## Computed density, minimum optical phonon frequency, maximum zone-centre phonon frequency without LO shift and mean nearest-neighbour distance of selected crystals that contain platinum

For 8 crystals that contain platinum, the table lists density, minimum optical phonon frequency, maximum zone-centre phonon frequency without LO shift and mean nearest-neighbour distance as calculated at the WC level in SIESTA.

| crystal | structure | density (g/cm³) | min. optical phonon at Γ (cm⁻¹) | max. phonon at Γ, no LO shift (cm⁻¹) | mean nearest-neighbour distance (Å) |
|---|---|---|---|---|---|
| K2PtC2 | P-3m1 | 4.22 | 53.68 | 1799 | 2.1073 |
| Rb2PtC2 | P-3m1 | 5.08 | 41.45 | 1796 | 2.1581 |
| PtS | P4_2/mmc | 10.20 | 104.81 | 483 | 2.3176 |
| PtSi | P2_13 | 12.45 | 48.43 | 313 | 2.4544 |
| PtAs2 | Pa-3 | 10.49 | 101.67 | 285 | 2.4699 |
| CuPtSn2 | P-3m1 | 10.53 | 100.53 | 226 | 2.6714 |
| PtRu | P4/mmm | 17.25 | 158.12 | 210 | 2.7082 |
| AuPt3 | Cu3Au type | 20.72 | 124.54 | 198 | 2.8091 |

I see a general tendency for density and mean nearest-neighbour distance to increase together. PtSi and PtAs2 go against this: PtSi has the higher density of the two (12.45 g/cm³ against 10.49 g/cm³), yet its mean nearest-neighbour distance is smaller (2.4544 Å against 2.4699 Å).